Below are 10 films that contain yttrium with their electron affinity and ionisation energy. All values are calculated: r2SCAN, run in VASP 6.6.1.

```
crystal,crystal structure,film,electron affinity (eV),ionisation energy (eV)
CsYHgSe3(110),Cmcm,4.1 Å,2.8,5.059
YN(001),rock salt,17.2 Å,2.8,3.341
Y2GaInN4(11-20),R-3m,6.7 Å,2.7,3.639
YGaIn2N4(010),Cm,5.4 Å,3.8,4.557
YSc4N5(100),C2/m,14.1 Å,3.3,3.893
YAl2N3(100),P2_1/m,16.7 Å,2.8,2.867
LaY3O6(11-20),P3m1,7.4 Å,1.1,4.402
Cs2YAgF6(110),Fm-3m,6.6 Å,2.8,6.360
YPO4(110),I4_1/amd,7.3 Å,2.3,7.636
YCrO3(001),Pnma,10.4 Å,3.2,4.596
```

Sorting by ionisation energy gives no clear order in the electron affinity. The electron affinity ranges from 1.1 eV for LaY3O6(11-20) to 3.8 eV for YGaIn2N4(010). Averaged over the 3 crystals that contain oxygen, the electron affinity is 2.2 eV. For the others it is 3.0 eV.